### Worked example: band gaps of crystals that contain bismuth

For this exercise we calculated the band gaps of 9 crystals that contain bismuth with optB86b-vdW, using VASP 6.6.1, and collected the results in the table. Keep in mind that the geometries come from an r2SCAN+D3(BJ) relaxation carried out beforehand. Unlike the other values, the mean atomic mass needs no calculation beyond the formula.

```
crystal,mean atomic mass (u),band gap (eV)
BiSbS3 (C2/m),85,0.939
InBi3S6 (R3m),93,0.881
BiSb2AsS6 (Cm),72,0.807
BiSb3Te2Se4 (Cm),115,0.422
Bi2TeSe2 (R3m),141,0.404
BiSbTeSe2 (Cm),123,0.382
BiSbTe3 (R3m),143,0.259
PtBi2 (P31m),204,0.000
SiGeBi2Cl2 (Pmm2),98,0.000
```

Averaged over the 3 crystals that contain sulfur, the band gap is 0.876 eV. For the remaining crystals the average is 0.244 eV. Crystals with a larger band gap mostly have a lower mean atomic mass, although this is a tendency rather than a strict rule. The tendency does not hold for Bi2TeSe2 and SiGeBi2Cl2. The band gap of Bi2TeSe2 is larger, 0.404 eV against 0.000 eV, but its mean atomic mass, 141 u, is higher than that of SiGeBi2Cl2, 98 u.

A calculation like this cannot show that a crystal can be made, and some of the crystals listed have so far existed only on paper.